### Lattice parameter a and band gap for a set of crystals of space group P4mm that contain bismuth

Listed below are 10 crystals of space group P4mm that contain bismuth with their lattice parameter a and band gap. These are calculated values, obtained with PBE in GPAW.

```
crystal     a (Å)  band gap (eV)
SrCaRe2Bi4  4.437           0.00
NaBiI2F2    4.350           1.47
NaBiO2      4.143           1.24
SrCaMn2Bi4  4.591           0.00
NaNbBi2O6   3.965           1.44
SrCaCu2Bi4  4.623           0.00
NaBiCl2F2   4.025           2.72
LaYAu2Bi4   4.730           0.00
LuYAu2Bi4   4.702           0.00
SrCaFe2Bi4  4.506           0.00
```

There is a general tendency for the band gap to be smaller where the lattice parameter a is larger. For NaBiI2F2 and NaBiO2 the tendency is reversed. The lattice parameter a is 4.350 Å for NaBiI2F2 and 4.143 Å for NaBiO2, while the band gap is 1.47 eV and 1.24 eV, so that the band gap of NaBiI2F2 is larger despite its larger lattice parameter a. The lattice parameter a ranges from 3.965 Å for NaNbBi2O6 to 4.730 Å for LaYAu2Bi4. Averaged over the 4 crystals that contain sodium, the lattice parameter a is 4.121 Å. For the remaining crystals it is 4.598 Å. I would add that PBE tends to give band gaps smaller than those measured. I should add that these calculations say nothing about whether every one of these crystals can be made. Some are known only on paper.